# Table of electron affinity, ionisation energy and band gap for films that contain oxygen

6 films that contain oxygen listed. Their electron affinity, ionisation energy and band gap were calculated with rVV10, run in VASP. Before these runs, all structures were relaxed with r2SCAN.

```
crystal	crystal structure	film	electron affinity (eV)	ionisation energy (eV)	band gap (eV)
Ba2SnPbO6(100)	I4/m	11.8 Å	5.81	6.0	0.2
LiInO2(110)	I4_1/amd	4.6 Å	4.22	5.2	0.9
In2O3(0001)	R-3c	7.3 Å	5.14	6.6	1.5
SrSO3(010)	P2_1/m	10.5 Å	1.93	5.9	4.0
HfTiO4(010)	P2_12_12	5.1 Å	3.98	6.8	2.8
ThGeO4(110)	I4_1/amd	12.8 Å	3.80	7.2	3.4
```

As electron affinity goes up, band gap mostly goes down. A few rows do not fit. Compare In2O3(0001) and LiInO2(110). In2O3(0001) has the larger electron affinity, 5.14 eV against 4.22 eV. But its band gap is larger, 1.5 eV against 0.9 eV. Band gap runs from 0.2 eV for Ba2SnPbO6(100) up to 4.0 eV for SrSO3(010).